**Density and mean nearest-neighbour distance of crystals of three elements**

Computed with PBE (GPAW): density and mean nearest-neighbour distance for 9 crystals of three elements.

```
crystal      structure  density (g/cm³)  mean nearest-neighbour distance (Å)
BeGeAs2          I-42d            4.716                                 2.32
MgCr4Se8           R3m            5.157                                 2.53
Ni3PtSi4            R3            8.045                                 2.39
Cd3TeC            Pmmm            6.779                                 2.44
TaRuN2             P-6           11.570                                 2.04
B5As3N2           Imm2            4.915                                 1.76
ZnSnTe2         I4/mcm            6.386                                 3.05
ScNiSb    half-Heusler            6.572                                 2.64
Cd3Te2S          I-4m2            5.355                                 2.73
```

TaRuN2 tops the table in density with 11.570 g/cm³, while BeGeAs2 sits at the bottom with 4.716 g/cm³. Here the density and the mean nearest-neighbour distance look unrelated.